This table summarizes minimum direct gap and mean nearest-neighbour distance of 11 films with (100) faces, as computed at the r2SCAN level with the unnamed code.

| crystal | crystal structure | film | minimum direct gap (eV) | mean nearest-neighbour distance (Å) |
|---|---|---|---|---|
| MgNb2S4(100) | Pnnm | 5.7 Å | 0.52 | 2.434 |
| Cu2GeSe2S(100) | Cmc2_1 | 11.5 Å | 0.68 | 2.278 |
| Al4GaSb5(100) | Imm2 | 8.7 Å | 1.01 | 2.651 |
| LaAgSO(100) | P4/nmm | 12.3 Å | 1.45 | 2.447 |
| AlGa2In3P6(100) | C2 | 18.0 Å | 1.55 | 2.408 |
| TaVO5(100) | Pmn2_1 | 5.6 Å | 2.13 | 1.758 |
| HgSO4(100) | Pmn2_1 | 9.8 Å | 2.28 | 1.610 |
| MgSb2O6(100) | P4_2/mnm | 7.0 Å | 2.45 | 1.944 |
| SrZrTiPbO6(100) | I-4 | 8.6 Å | 2.90 | 2.048 |
| YTaO4(100) | P2_1 | 5.1 Å | 3.61 | 1.968 |
| ScPO4(100) | I-4 | 5.7 Å | 5.41 | 1.607 |

The largest mean nearest-neighbour distance in the table belongs to Al4GaSb5(100) (2.651 Å), the smallest to ScPO4(100) (1.607 Å). Where the minimum direct gap is larger, the mean nearest-neighbour distance is usually smaller. An exception is SrZrTiPbO6(100), whose minimum direct gap of 2.90 eV exceeds that of TaVO5(100) (2.13 eV), yet whose mean nearest-neighbour distance (2.048 Å) is larger than that of TaVO5(100) (1.758 Å).